## Calculated change in volume per atom, gap between filled and empty levels and distance to the site's neighbours for point defects in crystals that contain boron

Each of the 6 point defects in crystals that contain boron in the table was calculated with r2SCAN+D4 in the unnamed code, and the columns give the change in volume per atom, gap between filled and empty levels and distance to the site's neighbours that came out.

```
crystal   crystal structure                      defect  change in volume (%)  gap between filled and empty levels (eV)  mean distance to neighbours (Å)
CuBS2                 I-42d                    6.25% Zn                   0.3                                      0.00                             2.30
CuBC4N4               P-43m  Al-doped, cell of 40 atoms                  -1.3                                      0.00                             1.82
BN                 wurtzite   F-doped, cell of 72 atoms                   1.4                                      1.74                             1.83
AlGaBAs3               P3m1  Si-doped, cell of 54 atoms                  -0.2                                      0.00                             2.35
AlAg2BS4                I-4  In-doped, cell of 40 atoms                   4.0                                      2.37                             2.43
B3PC6N2                  P1   O-doped, cell of 48 atoms                   1.0                                      0.82                             1.74
```

If you compare two crystals from the table, the one with the larger change in volume per atom usually also has the larger gap between filled and empty levels.